# Calculated Poisson's ratio and elastic constant C12 of crystals of space group I4/mmm

The following Poisson's ratio and elastic constant C12 of 12 crystals of space group I4/mmm come from calculations I ran in SevenNet with SevenNet-l3i5.

| crystal | Poisson's ratio | C12 (GPa) |
|---|---|---|
| TiH2 | 0.416 | 136.24 |
| Ta3NbIr4 | 0.397 | 238.13 |
| Cs2CdCl4 | 0.378 | 8.13 |
| Al2Co2Cu | 0.356 | 157.81 |
| Mg4Sb2O | 0.348 | 45.65 |
| Zr2TiN2O | 0.347 | 198.98 |
| Fe2CoNi | 0.329 | 188.22 |
| Na2BeO2 | 0.294 | 17.15 |
| Ba2Sr2P2O | 0.285 | 24.88 |
| TaNb2C3 | 0.274 | 274.47 |
| K2CaF4 | 0.263 | 10.63 |
| Sc4AlN5 | 0.226 | 103.77 |

TaNb2C3 has the highest elastic constant C12 in the table, at 274.47 GPa, and Cs2CdCl4 the lowest, at 8.13 GPa. I see no clear relation between elastic constant C12 and Poisson's ratio in this table.